Crystals of three elements: band gaps

Here are 14 crystals of three elements with their band gaps. The values were calculated with PBE0@PBE, using GPAW. The structures were not relaxed with the same method. That step had been done with PBE beforehand. Unlike the other columns, the mean atomic mass is simply worked out from the formula and is not a computed result.

```json
[
  {"crystal": "NaLiO", "structure": "I4/mmm", "mean atomic mass (u)": 15, "band gap (eV)": 3.690},
  {"crystal": "Na2Si2O5", "structure": "P4/mmm", "mean atomic mass (u)": 20, "band gap (eV)": 3.708},
  {"crystal": "ZrSi5N8", "structure": "I-4", "mean atomic mass (u)": 25, "band gap (eV)": 5.344},
  {"crystal": "Mg4PCl5", "structure": "P-62m", "mean atomic mass (u)": 31, "band gap (eV)": 4.373},
  {"crystal": "Mg3PbF8", "structure": "Pm-3m", "mean atomic mass (u)": 36, "band gap (eV)": 6.301},
  {"crystal": "AgBS2", "structure": "I-42d", "mean atomic mass (u)": 46, "band gap (eV)": 3.803},
  {"crystal": "YGaN2", "structure": "P3m1", "mean atomic mass (u)": 47, "band gap (eV)": 2.762},
  {"crystal": "TaNbO5", "structure": "Cmmm", "mean atomic mass (u)": 51, "band gap (eV)": 3.802},
  {"crystal": "Ga3InP4", "structure": "Cm", "mean atomic mass (u)": 56, "band gap (eV)": 2.332},
  {"crystal": "Ta3NbO10", "structure": "Pm", "mean atomic mass (u)": 57, "band gap (eV)": 4.413},
  {"crystal": "HfSnO4", "structure": "I-4", "mean atomic mass (u)": 60, "band gap (eV)": 6.222},
  {"crystal": "Nb2Pb4O9", "structure": "P-3m1", "mean atomic mass (u)": 77, "band gap (eV)": 4.266},
  {"crystal": "CsPbF3", "structure": "cubic perovskite", "mean atomic mass (u)": 79, "band gap (eV)": 4.709},
  {"crystal": "Pb6Te5O", "structure": "C2/m", "mean atomic mass (u)": 158, "band gap (eV)": 1.545}
]
```

In this table the mean atomic mass and the band gap show no clear relation to each other.